We ran PBE calculations in VASP for 8 crystals that contain copper. The table shows the resulting density of states near the Fermi level, density, formation energy and volume per atom. PBE tends to overestimate volumes slightly. Densities from PBE are then slightly underestimated.

```
crystal    structure  DOS within 0.2 eV of the Fermi level (states/eV per atom)  density (g/cm³)  formation energy (eV/atom)  volume per atom (Å³)
La2GaCu       P4/mmm                                                        0.9            6.628                       -0.35                 25.75
AlCu             P-1                                                        0.2            5.320                       -0.22                 14.13
CoCuAg2        P-6m2                                                        0.7            9.478                        0.29                 14.81
CuBiH4          R-3m                                                        0.3            7.259                        0.58                 10.54
ZnGaCu2       P4/mmm                                                        0.3            8.092                       -0.06                 13.45
GaCu3     Cu3Au type                                                        0.3            8.504                       -0.09                 12.71
La2CdCu2        Cmmm                                                        0.9            6.951                       -0.28                 24.72
Cu2AgIr         P2/m                                                        0.8           12.514                        0.23                 14.17
```

In this table, density of states near the Fermi level and volume per atom tend to rise together. The tendency does not hold for CuBiH4 compared with AlCu. CuBiH4 has the higher density of states near the Fermi level, 0.3 states/eV per atom against 0.2 states/eV per atom. Its volume per atom of 10.54 Å³ is still smaller than the 14.13 Å³ of AlCu.